### Computed outward shift of the neighbours and maximum shift of a host atom of scandium vacancies

The following data cover 13 scandium vacancies. For each, the table gives the outward shift of the neighbours and maximum shift of a host atom, calculated with PET-OMAD-S in UPET 0.3.1.

| crystal | crystal structure | defect | mean outward shift of neighbours (Å) | max. shift of a host atom (Å) |
|---|---|---|---|---|
| BaSc4Si3 | P4/mmm | Sc vacancy, cell of 31 atoms | −0.046 | 0.20 |
| ScPdSb | half-Heusler | Sc vacancy, cell of 23 atoms | 0.037 | 0.04 |
| Y2Sc3N5 | R-3m | Sc vacancy (site 2 of 2), cell of 39 atoms | 0.144 | 0.14 |
| ScHfSi | P6_3/mmc | Sc vacancy, cell of 35 atoms | −0.143 | 0.27 |
| ScTaC2 | Pmmn | Sc vacancy, cell of 31 atoms | 0.052 | 0.08 |
| Sc4GaPt3 | R-3m | Sc vacancy (8-fold site), cell of 31 atoms | −0.265 | 0.85 |
| ScN | rock salt | Sc vacancy, cell of 31 atoms | 0.118 | 0.12 |
| ScNbB2 | Pmc2_1 | Sc vacancy, cell of 31 atoms | 0.032 | 0.10 |
| ScRh3B | Pm-3m | Sc vacancy, cell of 39 atoms | 0.018 | 0.02 |
| Ba2ScPbO6 | Fm-3m | Sc vacancy, cell of 39 atoms | 0.088 | 0.31 |
| ScAl3 | Cu3Au type | Sc vacancy, cell of 31 atoms | −0.063 | 0.06 |
| LaScIr4 | F-43m | Sc vacancy, cell of 23 atoms | 0.024 | 0.35 |
| ScC | rock salt | Sc vacancy, cell of 53 atoms | 0.153 | 0.15 |

The largest outward shift of the neighbours in the table belongs to the Sc vacancy in ScC (0.153 Å). The smallest outward shift of the neighbours belongs to the Sc vacancy in Sc4GaPt3 (−0.265 Å). For these crystals the maximum shift of a host atom and the outward shift of the neighbours appear unrelated, at least in any way that is clear from the table.